Table: density of states near the Fermi level and formation energy of crystals of four elements

The table below lists the density of states near the Fermi level and formation energy of 10 crystals of four elements, calculated with PBEsol in VASP 6.6.1. Unlike the other columns, the mean atomic mass was not calculated. It is fixed by the formula of each crystal.

| crystal | structure | DOS within 0.2 eV of the Fermi level (states/eV per atom) | formation energy (eV/atom) | mean atomic mass (u) |
|---|---|---|---|---|
| Zr2FeBiTe2 | P-4m2 | 0.826 | -0.47 | 117.08 |
| Cu2GeTe2S | P3m1 | 0.585 | -0.05 | 81.16 |
| Sr2CrPbO6 | Fm-3m | 0.512 | -2.06 | 53.04 |
| CoNi3SiPb3 | Pm | 0.498 | 0.03 | 110.59 |
| La2VFeO6 | P4/mmm | 0.488 | -2.77 | 48.06 |
| CaMnIrP2 | I-4m2 | 0.456 | -0.89 | 69.84 |
| HfTaNb2N4 | P4/mmm | 0.430 | -1.37 | 75.16 |
| VCdSeO2 | P4/mmm | 0.368 | -1.36 | 54.86 |
| Zn3InAg3Sn | Pm | 0.338 | 0.03 | 94.16 |
| TiTaSi2Ge2 | F222 | 0.283 | -0.50 | 71.71 |

The mean atomic mass and the formation energy broadly move together. A crystal with a higher mean atomic mass will usually have a higher formation energy, though not always. Compare Zr2FeBiTe2 with Zn3InAg3Sn: Zr2FeBiTe2 has the higher mean atomic mass (117.08 u against 94.16 u) but the lower formation energy (-0.47 eV/atom against 0.03 eV/atom). Averaged over the 3 crystals that contain oxygen, the formation energy is -2.06 eV/atom. The remaining crystals average -0.46 eV/atom.